Here we collect 8 crystals with the rock-salt structure. For each one the table gives the lattice parameter a, Debye temperature and shear modulus, calculated with PET-MAD-S 1.6 using UPET.

```
crystal   a (Å)  elastic Debye temperature (K)  shear modulus (GPa)
HgTe     6.1030                            154                 18.9
InS      5.6369                            251                 24.4
CaTe     6.3861                            257                 26.5
LuN      4.7131                            493                151.3
TiP      4.9902                            559                 75.0
VC       4.1444                            864                173.7
TiC      4.3446                            917                177.7
ScN      4.4783                            918                171.6
```

TiC comes out on top in shear modulus, at 177.7 GPa, while HgTe sits at the bottom with 18.9 GPa. If you compare pairs of crystals, the one with the higher Debye temperature mostly also has the higher shear modulus. The tendency does not hold for TiP and LuN. The Debye temperature of TiP is 559 K and that of LuN is 493 K, but the shear modulus of TiP (75.0 GPa) is lower than that of LuN (151.3 GPa).